Distance to the site's neighbours, density of states near the Fermi level and substitution energy, computed for point defects in crystals that contain titanium

We calculated distance to the site's neighbours, density of states near the Fermi level and substitution energy for 9 point defects in crystals that contain titanium with PBEsol, using the unnamed code, and put the results in the table below.

| crystal | crystal structure | defect | mean distance to neighbours (Å) | DOS within 0.4 eV of the Fermi level (states/eV per atom) | substitution energy (eV) |
|---|---|---|---|---|---|
| Hf2Ti4C3N3 | Cm | Si-doped, cell of 24 atoms | 2.33 | 0.320 | 3.3 |
| TiS | WC type | W-doped, cell of 36 atoms | 2.45 | 0.363 | 2.7 |
| Ti2PtIrSi4 | Pm | Hf-doped, cell of 32 atoms | 2.64 | 0.458 | 0.4 |
| HfTiIr2Si4 | Pm | Pd-doped, cell of 32 atoms | 2.67 | 0.495 | −0.1 |
| TiTaSi4 | Amm2 | Sc-doped, cell of 30 atoms | 2.68 | 0.378 | 0.0 |
| TiAl2 | I4_1/amd | Ta-doped, cell of 24 atoms | 2.82 | 0.465 | 0.6 |
| Ti | hcp | Ir-doped, cell of 36 atoms | 2.83 | 1.330 | −1.1 |
| Hf2Ti5NbSi8 | Pmm2 | Na-doped, cell of 32 atoms | 2.92 | 0.586 | 2.4 |
| Ti2Sn | P6_3/mmc | Hf-doped, cell of 36 atoms | 3.03 | 0.892 | 0.0 |

- There's a general trend here: the larger the distance to the site's neighbours, the higher the density of states near the Fermi level, more or less.
- It doesn't hold for Sc-doped TiTaSi4 compared with Hf-doped Ti2PtIrSi4. Its distance to the site's neighbours is larger (2.68 Å against 2.64 Å), yet its density of states near the Fermi level, at 0.378 states/eV per atom, is lower than that of Hf-doped Ti2PtIrSi4, at 0.458 states/eV per atom.
- If you only looked at distance to the site's neighbours, you'd call Ta-doped TiAl2 (2.82 Å) and Ir-doped Ti (2.83 Å) alike. Their density of states near the Fermi level of 0.465 states/eV per atom and 1.330 states/eV per atom says otherwise.
- The largest distance to the site's neighbours in the table belongs to Hf-doped Ti2Sn, at 3.03 Å, and the smallest to Si-doped Hf2Ti4C3N3, at 2.33 Å.

These are neutral defects, and any atom added or removed is exchanged with its pure element.